Results for crystals that contain molybdenum: formation energy, maximum zone-centre phonon frequency without LO shift and minimum optical phonon frequency

The formation energy, maximum zone-centre phonon frequency without LO shift and minimum optical phonon frequency given here for 6 crystals that contain molybdenum were obtained by calculation, with AM05 as the method and SIESTA as the code. No calculation is needed for the mean atomic mass, since it follows from the formula alone.

```
crystal	formation energy (eV/atom)	max. phonon at Γ, no LO shift (cm⁻¹)	mean atomic mass (u)	min. optical phonon at Γ (cm⁻¹)
VMoH (Cm)	-0.1565	1575	49.3	166.59
AlRu2Mo (Heusler)	-0.2821	328	81.3	171.80
TaMoC2 (P4/mmm)	-0.3085	615	75.2	142.63
MoSiAs (P4/nmm)	-0.3312	465	66.3	130.16
TiNbMo2N4 (Pmmm)	-1.0202	605	48.6	-306.89
CsLiMoO4 (F-43m)	-2.2851	953	42.8	-84.60
```

For most pairs of crystals in the table, the one whose formation energy is higher also has the higher minimum optical phonon frequency. Not every pair fits the tendency. The formation energy of VMoH (-0.1565 eV/atom) is higher than that of AlRu2Mo (-0.2821 eV/atom), but the minimum optical phonon frequency of VMoH, 166.59 cm⁻¹, is lower than the 171.80 cm⁻¹ found for AlRu2Mo. Looking at the formation energy column, VMoH stands at the top with -0.1565 eV/atom, whereas CsLiMoO4, at -2.2851 eV/atom, has the lowest formation energy of the table.

Where the table lists a negative phonon frequency, the value should be read as imaginary, and such a frequency means the structure is not stable as given.